## Calculated gap between filled and empty levels and maximum shift of a host atom for point defects in crystals that contain sulfur

For 12 point defects in crystals that contain sulfur, I give the gap between filled and empty levels and maximum shift of a host atom below. These are calculated values, obtained with PBEsol as implemented in GPAW.

```
crystal    crystal structure                                                             defect  gap between filled and empty levels (eV)  max. shift of a host atom (Å)
LiGaS2                Pmn2_1                S vacancy (next to 3 Ga and 1 Li), cell of 31 atoms                                      1.57                          0.718
Ge3TeSeS                  Cm                                   O interstitial, cell of 25 atoms                                      0.00                          0.608
CdS                rock salt                                  Li interstitial, cell of 33 atoms                                      0.00                          0.270
Ge2TeS                    Pm                                Ge-on-Te antisite, cell of 32 atoms                                      0.00                          0.231
HfNbS4                     –                         Nb-on-Hf antisite, sheet, cell of 36 atoms                                      0.00                          0.222
Cu2ZnSnS4                I-4                                       Sn vacancy, cell of 31 atoms                                      0.00                          0.173
Zn3BeSeS3                R3m                                Zn-on-Be antisite, cell of 32 atoms                                      1.80                          0.158
NaS                 P6_3/mmc                         Na vacancy (site 2 of 2), cell of 31 atoms                                      0.00                          0.113
WS2                        –                           S-on-W antisite, sheet, cell of 36 atoms                                      0.46                          0.094
NaCrS2                  R-3m                                        S vacancy, cell of 27 atoms                                      0.23                          0.045
Sn3Se2S4                   –  Se-on-Sn antisite (next to 5 S and 1 Se), sheet, cell of 27 atoms                                      1.06                          0.043
Zr2HfS6                P-3m1                                Zr-on-Hf antisite, cell of 36 atoms                                      0.00                          0.016
```

Sorting by maximum shift of a host atom does not bring the gap between filled and empty levels into any recognisable order.